Each row is one of 10 point defects in crystals that contain silicon, and the columns give its distance to the site's neighbours, maximum gap near the Fermi level and change in volume per atom as calculated with PBEsol using VASP.

```
crystal     crystal structure                      defect  mean distance to neighbours (Å)  max. gap near the Fermi level (eV)  change in volume (%)
Si3Ge3N8                 Imm2  Bi-doped, cell of 28 atoms                           2.1076                                0.68                 5.614
Si7Ge                   P-43m  Ga-doped, cell of 32 atoms                           2.3787                                0.27                 0.010
YScSi2O7                   C2                     4.76% N                           1.7070                                2.93                 0.915
SnSiO4                   Cmmm   B-doped, cell of 24 atoms                           1.9331                                1.70                 3.041
Os2Si3                   Pbcn   P-doped, cell of 40 atoms                           2.6348                                0.52                -0.041
Si4Ge                    R-3m  As-doped, cell of 30 atoms                           2.4206                                0.35                -0.372
BaAl2Si2O8                P-3  Ga-doped, cell of 39 atoms                           1.8208                                4.72                 1.746
Si5SnC6                  P31m   P-doped, cell of 36 atoms                           2.2054                                2.05                 3.261
Si5GeN8                    Pm                      20% Al                           1.8215                                3.78                 3.349
Si2N2O                 Cmc2_1                     16.7% P                           2.1897                                3.18                 1.992
```

Compare the distance to the site's neighbours and maximum gap near the Fermi level columns: a larger distance to the site's neighbours tends to go with a smaller maximum gap near the Fermi level. Not every pair follows this. For P-doped Os2Si3 and Ga-doped Si7Ge the distance to the site's neighbours is 2.6348 Å and 2.3787 Å, and the maximum gap near the Fermi level is 0.52 eV and 0.27 eV, so P-doped Os2Si3 has the larger distance to the site's neighbours but the larger maximum gap near the Fermi level. The 4 crystals that contain oxygen have a mean maximum gap near the Fermi level of 3.13 eV, the others one of 1.27 eV. Start with the extremes: the maximum gap near the Fermi level is largest for Ga-doped BaAl2Si2O8, at 4.72 eV, and smallest for Ga-doped Si7Ge, at 0.27 eV.